Here are 8 crystals that contain iron with their formation energy and minimum optical phonon frequency. The values come from PBEsol calculations run in VASP 6.6.1.

```
crystal                formation energy (eV/atom)  min. optical phonon at Γ (cm⁻¹)
BeFeNiSi (F-43m)                            -0.56                           274.93
Fe3Si (Fm-3m)                               -0.39                           262.36
VFeSi (half-Heusler)                        -0.37                           243.87
FeSiAs (half-Heusler)                       -0.18                           229.33
Fe2NiPt (Pmmm)                              -0.12                           120.76
MnFeNi2 (P4/mmm)                             0.01                           209.80
MnFeCo (I4mm)                                0.08                           237.80
Fe3Sb (Cu3Au type)                           0.12                           108.41
```

- Of all the crystals listed, BeFeNiSi has the highest minimum optical phonon frequency and Fe3Sb the lowest minimum optical phonon frequency: 274.93 cm⁻¹ and 108.41 cm⁻¹, respectively.
- Broadly, the crystals with a higher formation energy are the ones with a lower minimum optical phonon frequency, though there are exceptions.
- MnFeCo doesn't fit that tendency. Its formation energy is higher than that of Fe2NiPt (0.08 eV/atom against -0.12 eV/atom), yet its minimum optical phonon frequency is higher (237.80 cm⁻¹ against 120.76 cm⁻¹).
- The 4 crystals that contain silicon have a mean minimum optical phonon frequency of 252.62 cm⁻¹. The rest come to 169.19 cm⁻¹.